Listed below are the mean nearest-neighbour distance and work function of 15 films that contain indium. None of the values is taken from experiment: each was calculated with r2SCAN, with VASP 6.6.1 used for the runs.

```
crystal          crystal structure    film  mean nearest-neighbour distance (Å)  work function (eV)
In2Ge(110)            antifluorite  11.9 Å                               2.8922               4.138
In2Ni3Sb2(001)                C2/m   5.0 Å                               2.5492               4.308
InAgSn(11-20)                 P3m1   3.5 Å                               2.7330               4.451
Li2InNi(110)                 F-43m   4.3 Å                               2.5410               3.593
In3Ag2(0001)                 P-3m1  17.5 Å                               2.8534               4.366
InNiAg(11-20)                 P3m1   4.4 Å                               2.6086               4.379
In2AsP(11-20)                 R-3m   7.8 Å                               2.6316               4.913
LaInO(100)                  P4/nmm  10.1 Å                               2.5164               2.234
LiIn(110)                CsCl type   4.7 Å                               2.9781               3.576
In3AsP2(100)                I4/mmm   3.9 Å                               2.5567               4.657
GaIn2Sb2As(010)               Imm2   5.7 Å                               2.8098               5.045
InAgO2(10-10)                 R-3m   4.7 Å                               2.0495               5.583
GaIn2Te3(100)                 C2/m  19.2 Å                               2.9502               4.447
GaInN2(11-20)                 R-3m   6.3 Å                               2.0095               4.764
InNi(110)                CsCl type  13.2 Å                               2.6616               4.551
```

For the crystals listed here, the mean nearest-neighbour distance cannot be predicted from the work function in any clear way. The work function ranges from 2.234 eV for LaInO(100) to 5.583 eV for InAgO2(10-10).